Worked example: electron affinity, ionisation energy and minimum direct gap of films with (11-20) faces that contain antimony

For 7 films with (11-20) faces that contain antimony, the electron affinity, ionisation energy and minimum direct gap are given in the following table. The values were obtained from calculations with revPBE in SIESTA 5.4.2. The structures were not relaxed in these calculations. They had already been relaxed with PBE.

```
crystal,crystal structure,film,electron affinity (eV),ionisation energy (eV),minimum direct gap (eV)
BaCd2BiSb(11-20),P3m1,9.9 Å,2.8,3.388,0.6
AlGaIn2Sb4(11-20),R3m,11.4 Å,3.7,4.412,0.7
Al4SbAsP2(11-20),R3m,10.1 Å,4.3,4.740,0.9
Ga2SbAs(11-20),R3m,8.5 Å,3.6,4.550,1.0
AlGa2Sb2As(11-20),P3m1,8.6 Å,3.6,4.579,1.0
Al4InSb5(11-20),R3m,8.9 Å,3.7,4.590,1.3
Ga3Sb2As(11-20),P3m1,4.3 Å,3.5,4.784,1.6
```

- For Ga3Sb2As(11-20), the minimum direct gap is largest in the table, at 1.6 eV. For BaCd2BiSb(11-20), it is smallest, at 0.6 eV.
- When the crystals are compared in pairs, the one with the higher ionisation energy usually also has the larger minimum direct gap.
- Not all crystals follow the trend, as Al4SbAsP2(11-20) and Ga2SbAs(11-20) show. The ionisation energy is higher for Al4SbAsP2(11-20) (4.740 eV versus 4.550 eV), but the minimum direct gap of Al4SbAsP2(11-20), 0.9 eV, is smaller than that of Ga2SbAs(11-20), 1.0 eV.
- Clearly different values of minimum direct gap are obtained for Al4SbAsP2(11-20) (0.9 eV) and Ga3Sb2As(11-20) (1.6 eV), even though their ionisation energy is nearly the same (4.740 eV and 4.784 eV).